### Films with (11-20) faces: surface energy, electron affinity and minimum direct gap

Here are the surface energy, electron affinity and minimum direct gap for 6 films with (11-20) faces. All values were calculated with LDA, using Quantum ESPRESSO.

```
crystal           crystal structure    film  surface energy (J/m²)  electron affinity (eV)  minimum direct gap (eV)
Cd3Te2Se(11-20)                P3m1   4.5 Å                  0.309                    3.73                    1.849
Ga3SbP2(11-20)                 P3m1   7.9 Å                  0.698                    4.34                    1.175
Li5Br2Cl3(11-20)               R-3m   5.4 Å                  0.465                    2.14                    4.142
Al3GaAsP3(11-20)                R3m   5.8 Å                  1.062                    5.36                    0.324
LiTaO3(11-20)                   R3c  10.2 Å                  1.587                    3.81                    3.429
MgZn2O3(11-20)                 P3m1   8.0 Å                  1.347                    4.18                    1.763
```

On the whole, the electron affinity tends to be smaller where the minimum direct gap is larger. Compare LiTaO3(11-20) and Cd3Te2Se(11-20): the minimum direct gap is larger for LiTaO3(11-20) (3.429 eV, against 1.849 eV), but the electron affinity is larger (3.81 eV, against 3.73 eV). Of all the crystals here, Li5Br2Cl3(11-20) has the largest minimum direct gap (4.142 eV), while Al3GaAsP3(11-20) has the smallest (0.324 eV).